The following table holds the shear modulus, mean nearest-neighbour distance and transverse speed of sound of 9 crystals that contain platinum. All values come from calculations with MACE-MPA-0 in MACE 0.3.16.

```json
[
  {"crystal": "LiPt (CsCl type)", "shear modulus (GPa)": 48.6, "mean nearest-neighbour distance (Å)": 2.5557, "transverse speed of sound (km/s)": 1.9},
  {"crystal": "V5Ni4Pt4Ge3 (Pm)", "shear modulus (GPa)": 44.6, "mean nearest-neighbour distance (Å)": 2.5017, "transverse speed of sound (km/s)": 2.0},
  {"crystal": "CuPt (P4/mmm)", "shear modulus (GPa)": 62.6, "mean nearest-neighbour distance (Å)": 2.6635, "transverse speed of sound (km/s)": 2.0},
  {"crystal": "ScTaGa2Pt2 (Pmc2_1)", "shear modulus (GPa)": 57.0, "mean nearest-neighbour distance (Å)": 2.6027, "transverse speed of sound (km/s)": 2.1},
  {"crystal": "CoPt (Pmma)", "shear modulus (GPa)": 90.2, "mean nearest-neighbour distance (Å)": 2.6051, "transverse speed of sound (km/s)": 2.4},
  {"crystal": "TaPtIrW (Pmm2)", "shear modulus (GPa)": 114.9, "mean nearest-neighbour distance (Å)": 2.7744, "transverse speed of sound (km/s)": 2.4},
  {"crystal": "Ti2FePt3 (R-3m)", "shear modulus (GPa)": 90.3, "mean nearest-neighbour distance (Å)": 2.6330, "transverse speed of sound (km/s)": 2.6},
  {"crystal": "MnFeNiPt (P4mm)", "shear modulus (GPa)": 80.7, "mean nearest-neighbour distance (Å)": 2.5662, "transverse speed of sound (km/s)": 2.7},
  {"crystal": "Al7NiPt2Ru4 (P4mm)", "shear modulus (GPa)": 93.6, "mean nearest-neighbour distance (Å)": 2.5742, "transverse speed of sound (km/s)": 3.2}
]
```

TaPtIrW has the largest mean nearest-neighbour distance in the table (2.7744 Å), and V5Ni4Pt4Ge3 has the smallest mean nearest-neighbour distance (2.5017 Å). Sorting by mean nearest-neighbour distance, we find that the shear modulus mostly rises along with it. CuPt departs from this tendency. Its mean nearest-neighbour distance is larger than that of Al7NiPt2Ru4 (2.6635 Å against 2.5742 Å), but its shear modulus is lower (62.6 GPa against 93.6 GPa). ScTaGa2Pt2 and MnFeNiPt also depart from the tendency. ScTaGa2Pt2 has the larger mean nearest-neighbour distance of the two, at 2.6027 Å against 2.5662 Å, yet its shear modulus of 57.0 GPa is lower than the 80.7 GPa of MnFeNiPt. Close values of the mean nearest-neighbour distance (2.6027 Å for ScTaGa2Pt2, 2.6051 Å for CoPt) do not bring close values of the shear modulus, which are 57.0 GPa and 90.2 GPa. Calculations of this kind leave open whether each crystal can actually be made, and some of the crystals exist only on paper.